Calculations with LDA in GPAW 26.7.0 gave band gaps for 11 crystals of space group P3m1 that contain sulfur. The table collects the results. The crystal structures had been relaxed beforehand with r2SCAN. The column of mean atomic mass needs no calculation. The formula fixes it.

```
crystal     band gap (eV)  mean atomic mass (u)
Cd6Te3Se2S          0.000                   104
Hg4Sn2TeS5          0.000                   111
Zn2Cd2TeS3          0.147                    72
Cd3HgS4             0.370                    83
Cd4Se3S             0.375                    90
Mg3HgTe2S2          0.390                    74
MgCdHgS3            0.612                    72
Zn3Pb3Te5S          0.650                   124
Zn5HgSe2S4          0.661                    68
Zn5Cd3S8            1.009                    58
Mg3HgSe2S2          1.035                    62
```

- The band gap hardly separates Zn3Pb3Te5S (0.650 eV) from Zn5HgSe2S4 (0.661 eV). The mean atomic mass does, at 124 u against 68 u.
- The band gap and the mean atomic mass tend to move in opposite directions in this table.
- One exception is Zn3Pb3Te5S. Its band gap of 0.650 eV exceeds the 0.147 eV of Zn2Cd2TeS3. Its mean atomic mass, 124 u, is nevertheless higher than the 72 u of Zn2Cd2TeS3.
- In the table, 5 crystals contain tellurium. Their mean band gap is 0.237 eV, against 0.677 eV for the rest.

LDA tends to give band gaps below the measured values.